This brief collects calculated values of electron affinity and surface energy for 10 films that contain fluorine. All calculations were done with PBEsol in the unnamed code.

| crystal | crystal structure | film | electron affinity (eV) | surface energy (J/m²) |
|---|---|---|---|---|
| RbSrCO3F(11-20) | P-6m2 | 10.5 Å | 1.6 | 0.4 |
| HfNF(110) | half-Heusler | 12.7 Å | 1.8 | 1.1 |
| MnNiF6(11-20) | R-3 | 12.4 Å | 7.9 | 0.9 |
| Sr2NF(001) | Fd-3m | 13.2 Å | 1.5 | 0.5 |
| PbClF(100) | P4/nmm | 8.1 Å | 2.9 | 0.3 |
| LiF(110) | rock salt | 15.6 Å | 1.0 | 0.8 |
| InF3(11-20) | R-3c | 5.4 Å | 6.2 | 0.7 |
| Cs3AlF6(110) | Fm-3m | 6.5 Å | 1.3 | 0.2 |
| BaNiF6(11-20) | R-3m | 3.7 Å | 6.7 | 0.3 |
| BaAgSeF(100) | P4/nmm | 6.5 Å | 2.4 | 0.6 |

In this table, the surface energy and the electron affinity show no clear relation to each other.